### Crystals that contain silicon: computed density and density of states near the Fermi level

Listed below are the density and density of states near the Fermi level of 9 crystals that contain silicon. The values were calculated with VASP 6.6.1 at the PBE level.

<table>
<tr><th>crystal</th><th>density (g/cm³)</th><th>DOS within 0.2 eV of the Fermi level (states/eV per atom)</th></tr>
<tr><td>PtSi (rock salt)</td><td>11.51</td><td>0.429</td></tr>
<tr><td>Ta3Si5Ge (C2)</td><td>9.33</td><td>0.372</td></tr>
<tr><td>HfNb3Si4 (Pmm2)</td><td>7.24</td><td>0.482</td></tr>
<tr><td>TiCoSi (P-62m)</td><td>5.76</td><td>0.758</td></tr>
<tr><td>TaSi3Ge4 (P-43m)</td><td>4.93</td><td>0.458</td></tr>
<tr><td>ZrSi3Ge2C2 (P3m1)</td><td>4.75</td><td>0.308</td></tr>
<tr><td>Si3GeSnC3 (Pmm2)</td><td>4.68</td><td>0.157</td></tr>
<tr><td>Si2SnC5 (P3m1)</td><td>4.40</td><td>0.117</td></tr>
<tr><td>MgSi2GeP4 (I-4)</td><td>2.74</td><td>0.200</td></tr>
</table>

A broad positive correlation between density of states near the Fermi level and density is observed, with a higher density of states near the Fermi level mostly going together with a higher density. This tendency is not followed by TiCoSi and PtSi. Although the density of states near the Fermi level of TiCoSi is higher (0.758 states/eV per atom against 0.429 states/eV per atom), its density of 5.76 g/cm³ is lower than the 11.51 g/cm³ of PtSi. The highest density is found for PtSi (11.51 g/cm³), the lowest for MgSi2GeP4 (2.74 g/cm³).

With PBE, volumes are generally overestimated slightly, and densities are correspondingly underestimated.